## Calculated mean nearest-neighbour distance and surface energy of films with (110) faces that contain carbon

This table holds the mean nearest-neighbour distance and surface energy of 14 films with (110) faces that contain carbon. All values were computed in MACE 0.3.16 at the MACE-MPA-0 level.

```json
[
  {"crystal": "TiC(110)", "crystal structure": "rock salt", "film": "4.6 Å", "mean nearest-neighbour distance (Å)": 2.0806, "surface energy (J/m²)": 3.6},
  {"crystal": "Nb4V2C3(110)", "crystal structure": "C2/m", "film": "12.0 Å", "mean nearest-neighbour distance (Å)": 2.0909, "surface energy (J/m²)": 2.7},
  {"crystal": "SiCO4(110)", "crystal structure": "C222_1", "film": "4.4 Å", "mean nearest-neighbour distance (Å)": 1.4410, "surface energy (J/m²)": 0.6},
  {"crystal": "HfTaNbC3(110)", "crystal structure": "I4mm", "film": "9.1 Å", "mean nearest-neighbour distance (Å)": 2.1892, "surface energy (J/m²)": 1.8},
  {"crystal": "Li4PC2N3(110)", "crystal structure": "Amm2", "film": "4.0 Å", "mean nearest-neighbour distance (Å)": 1.5821, "surface energy (J/m²)": 0.2},
  {"crystal": "HfTiC2(110)", "crystal structure": "P4/mmm", "film": "4.5 Å", "mean nearest-neighbour distance (Å)": 2.1300, "surface energy (J/m²)": 2.0},
  {"crystal": "Nb6C5(110)", "crystal structure": "C2/m", "film": "9.0 Å", "mean nearest-neighbour distance (Å)": 2.1022, "surface energy (J/m²)": 2.3},
  {"crystal": "GeSiC2(110)", "crystal structure": "P4/mmm", "film": "6.4 Å", "mean nearest-neighbour distance (Å)": 2.0641, "surface energy (J/m²)": 0.6},
  {"crystal": "Ti2CN(110)", "crystal structure": "P4/mmm", "film": "10.7 Å", "mean nearest-neighbour distance (Å)": 2.0892, "surface energy (J/m²)": 1.9},
  {"crystal": "HfTi2CN2(110)", "crystal structure": "I4/mmm", "film": "8.8 Å", "mean nearest-neighbour distance (Å)": 2.1106, "surface energy (J/m²)": 1.5},
  {"crystal": "Hf2TiC2O(110)", "crystal structure": "I4/mmm", "film": "6.8 Å", "mean nearest-neighbour distance (Å)": 2.1608, "surface energy (J/m²)": 1.8},
  {"crystal": "NbC(110)", "crystal structure": "zinc blende", "film": "10.2 Å", "mean nearest-neighbour distance (Å)": 2.0486, "surface energy (J/m²)": 1.8},
  {"crystal": "Nb2Cr2CN(110)", "crystal structure": "P4mm", "film": "6.4 Å", "mean nearest-neighbour distance (Å)": 2.0018, "surface energy (J/m²)": 2.1},
  {"crystal": "TiNb2CN2(110)", "crystal structure": "I4mm", "film": "8.8 Å", "mean nearest-neighbour distance (Å)": 2.1048, "surface energy (J/m²)": 1.4}
]
```

No crystal here has a mean nearest-neighbour distance above that of HfTaNbC3(110), which is 2.1892 Å, and none has one below that of SiCO4(110), which is 1.4410 Å. Knowing the surface energy of a crystal in this set says little about its mean nearest-neighbour distance.